## Calculated Young's modulus, lattice parameter a and Poisson's ratio of crystals of space group Pc

Calculations with PBE in VASP give the Young's modulus, lattice parameter a and Poisson's ratio of the 6 crystals of space group Pc listed here.

| crystal | Young's modulus (GPa) | a (Å) | Poisson's ratio |
|---|---|---|---|
| TaNbN2 | 582.72 | 4.120 | 0.20 |
| TaNbAsP | 267.75 | 4.824 | 0.26 |
| Ta2AsP | 277.77 | 4.814 | 0.26 |
| HfTiS4 | 100.48 | 5.970 | 0.28 |
| HfGeO4 | 232.24 | 4.881 | 0.31 |
| HfVO4 | 221.81 | 4.913 | 0.31 |

Ranking the crystals by Young's modulus gives the same sequence as ranking them by lattice parameter a, only turned around. A mean Young's modulus of 376.08 GPa is found for the 3 crystals that contain tantalum, against 184.84 GPa for all other entries.